Using VASP at the mBJ level, we have calculated the minimum direct gaps of 10 crystals of space group R3c. The results are collected in the table below. Prior to these calculations, all structures were relaxed using r2SCAN. Unlike the other columns, the mean atomic mass is determined by the formula and not by calculation.

```
crystal   mean atomic mass (u)  minimum direct gap (eV)
ScAlO3                   23.99                    5.949
YScO3                    36.37                    5.811
HfNiO3                   57.04                    5.037
AlInO3                   37.96                    4.272
AlBiO3                   56.79                    3.902
NaNbO3                   32.78                    3.629
TiNiO3                   30.91                    2.875
NiSnO3                   45.08                    2.289
TiMnO3                   30.16                    1.766
Ag3AsSe3                 90.78                    1.579
```

Values of the minimum direct gap range from 1.579 eV for Ag3AsSe3 to 5.949 eV for ScAlO3. The data provide no clear evidence of a correlation between the mean atomic mass and the minimum direct gap. A mean minimum direct gap of 4.708 eV is obtained for the 3 crystals that contain aluminium, as opposed to 3.284 eV for the rest of the set.